### Crystals that contain barium: computed density, effective hole mass, effective electron mass and minimum direct gap

This table holds 12 crystals that contain barium. Its columns give the density, effective hole mass, effective electron mass and minimum direct gap. All values came from PBE calculations in VASP 6.6.1.

| crystal | structure | density (g/cm³) | hole mass (mₑ) | electron mass (mₑ) | minimum direct gap (eV) |
|---|---|---|---|---|---|
| BaSnO2 | R3m | 5.47 | 1.1 | 1.112 | 2.4 |
| BaCaTi2O6 | P-6m2 | 4.35 | 3.1 | 0.862 | 1.6 |
| Ba2ZnN2 | I4/mmm | 5.34 | 0.7 | 0.781 | 0.6 |
| Ba2ZnHgO4 | P2 | 6.58 | 4.9 | 0.755 | 1.7 |
| BaSrHfTiO6 | Pmmm | 6.69 | 1.2 | 0.677 | 2.4 |
| BaCaSO | R3m | 4.09 | 0.7 | 0.517 | 2.6 |
| BaHgGeSe4 | Ama2 | 5.46 | 0.8 | 0.504 | 1.4 |
| BaSr2P2O8 | R-3m | 4.63 | 2.1 | 0.426 | 5.5 |
| BaSe | rock salt | 4.81 | 0.5 | 0.423 | 2.2 |
| Ba4PbO5 | I4/mmm | 6.50 | 0.5 | 0.290 | 1.2 |
| Ba2NaLiAs2 | P-62m | 4.25 | 0.3 | 0.191 | 0.7 |
| Ba2TaPS6 | R-3 | 4.87 | 0.2 | 0.145 | 0.7 |

Effective hole mass and effective electron mass tended to rise together. A larger effective hole mass usually came with a larger effective electron mass. Compare BaSr2P2O8 with Ba2ZnN2. The effective hole mass of BaSr2P2O8 was 2.1 mₑ, that of Ba2ZnN2 was 0.7 mₑ. The effective electron mass came to 0.426 mₑ and 0.781 mₑ. So the effective electron mass of BaSr2P2O8 was smaller, against the tendency. Of all the crystals, Ba2ZnHgO4 reached the largest effective hole mass: 4.9 mₑ. Ba2TaPS6 had the smallest effective hole mass: 0.2 mₑ.